Here we look at 12 crystals of space group R3m. For each one, the table gives the band gap and Debye temperature, calculated with PBEsol using VASP.

| crystal | band gap (eV) | elastic Debye temperature (K) |
|---|---|---|
| CdTe | 0.7 | 159.5 |
| MnInBr3 | 0.6 | 175.0 |
| Cd3HgSe3S | 0.2 | 175.6 |
| BiSb6As | 0.0 | 204.1 |
| GePbTeSe | 0.4 | 212.6 |
| ZnCd3TeS3 | 0.7 | 215.5 |
| VCu3Se3S | 0.8 | 263.1 |
| Zn5TeSeS3 | 0.2 | 297.2 |
| Zn2SeS | 1.4 | 308.9 |
| Hf2NiPtSn2 | 0.6 | 309.2 |
| Al2CO | 0.0 | 668.9 |
| AlN | 3.7 | 918.7 |

If we compare the Debye temperature with the band gap, no clear pattern appears. Knowing one of them here does not tell us much about the other. Among these crystals, the Debye temperature is highest for AlN, where it reaches 918.7 K. It is lowest for CdTe, at 159.5 K.